All entries in the table come from optB88-vdW calculations in VASP 6.6.1 and give the Debye temperature and elastic constant C44 of 7 crystals that contain indium.

```
crystal       structure  elastic Debye temperature (K)  C44 (GPa)
InMo3            P4/mmm                         339.78       93.1
InSb        zinc blende                         185.09       24.2
InN           rock salt                         480.69      118.2
Ta3In            P4/mmm                         277.74       92.3
Ga2InSbAs2         P3m1                         252.53       25.0
InP         zinc blende                         286.00       40.4
YIn3         Cu3Au type                         208.02       25.3
```

- The Debye temperature is highest for InN, at 480.69 K, and lowest for InSb, at 185.09 K.
- In most cases, the higher the Debye temperature, the higher the elastic constant C44.
- The trend does not hold for Ga2InSbAs2 and YIn3, among others: Ga2InSbAs2 has the higher Debye temperature of the two (252.53 K against 208.02 K) but a lower elastic constant C44 (25.0 GPa against 25.3 GPa).